### Exercise: density of states near the Fermi level and mean nearest-neighbour distance for crystals of space group P4/mmm

The table holds calculated density of states near the Fermi level and mean nearest-neighbour distance for 19 crystals of space group P4/mmm. The method was PBE, and the program was VASP 6.6.1.

| crystal | DOS within 0.2 eV of the Fermi level (states/eV per atom) | mean nearest-neighbour distance (Å) |
|---|---|---|
| HfWCN | 0.413 | 2.21 |
| MnFe2Ni3 | 1.045 | 2.50 |
| KGdRu2S6 | 0.930 | 2.49 |
| LiLaRu2O6 | 0.692 | 2.10 |
| TaCrC2 | 0.501 | 2.17 |
| CdPd5As | 0.361 | 2.61 |
| In2CuSn | 0.446 | 2.96 |
| InPt6Bi | 0.441 | 2.87 |
| Mo2SiN | 0.951 | 2.35 |
| ZnPbS2 | 0.198 | 2.80 |
| ZnAgRe2 | 0.809 | 2.63 |
| AgPtRu4 | 1.637 | 2.56 |
| Fe6CoNi | 0.792 | 2.46 |
| Ta2SiN | 0.526 | 2.40 |
| Sr2AgCBr | 0.305 | 2.64 |
| Sr2VInO6 | 0.085 | 2.12 |
| AlIn | 0.428 | 3.12 |
| GaAlAs2 | 0.527 | 2.67 |
| AlTlNi6N2 | 0.639 | 2.07 |

Is the mean nearest-neighbour distance related to the density of states near the Fermi level here? The table shows no clear link. AlIn has the largest mean nearest-neighbour distance in the table, 3.12 Å. The smallest mean nearest-neighbour distance belongs to AlTlNi6N2, with 2.07 Å.